Overview of maximum atomic spin moments in crystals of space group P4/mmm

For 10 crystals of space group P4/mmm, we calculated the maximum atomic spin moments with HSE03 in VASP, and the results are collected below. The geometries used here come from an earlier relaxation with PBEsol. No calculation is needed for the mean atomic mass, which is fixed by the chemical formula.

| crystal | mean atomic mass (u) | max. spin moment of an atom (μB) |
|---|---|---|
| Ba2TaRuO6 | 65 | 0.82 |
| FeNi | 57 | 3.04 |
| FeCu | 60 | 3.06 |
| FePt | 125 | 3.37 |
| Mn6ZnAgC2 | 53 | 3.66 |
| BaFe2PbO6 | 55 | 3.68 |
| Ba2NbFeO6 | 52 | 4.21 |
| NbFeSn2O6 | 48 | 4.23 |
| Eu2TeS | 116 | 6.71 |
| Eu4Te2SeS | 122 | 6.71 |

We see no consistent pattern between the mean atomic mass and the maximum atomic spin moment among these entries. Taking only the 3 crystals that contain barium, the mean maximum atomic spin moment is 2.90 μB. For the others it is 4.40 μB.